For 9 crystals of space group I4_1md, the volume per atom, lattice parameter c and elastic constant C12 were calculated with r2SCAN, using VASP, and are given below.

| crystal | volume per atom (Å³) | c (Å) | C12 (GPa) |
|---|---|---|---|
| TaP | 15.8 | 11.41 | 169 |
| TaAs | 17.4 | 11.74 | 158 |
| TaS | 15.4 | 11.20 | 157 |
| NbAs | 17.6 | 11.77 | 141 |
| NbS | 15.6 | 11.30 | 135 |
| VS | 13.2 | 10.86 | 95 |
| TiS | 14.8 | 11.36 | 89 |
| Ga2TeS2 | 26.0 | 10.22 | 13 |
| Ga2TeSe2 | 29.1 | 10.82 | 12 |

The elastic constant C12 ranged from 12 GPa for Ga2TeSe2 to 169 GPa for TaP. Crystals with a larger lattice parameter c mostly had a higher elastic constant C12 as well. One counterexample was NbAs, whose lattice parameter c of 11.77 Å was larger than that of TaP, at 11.41 Å. Its elastic constant C12, 141 GPa, was nevertheless lower than the 169 GPa found for TaP. A further exception was found for TiS and TaS: TiS had the larger lattice parameter c (11.36 Å against 11.20 Å), yet its elastic constant C12 was lower than that of TaS (89 GPa against 157 GPa). For VS 95 GPa, NbS 135 GPa, TaS 157 GPa, where only one element moved down its group, the elastic constant C12 increased step by step.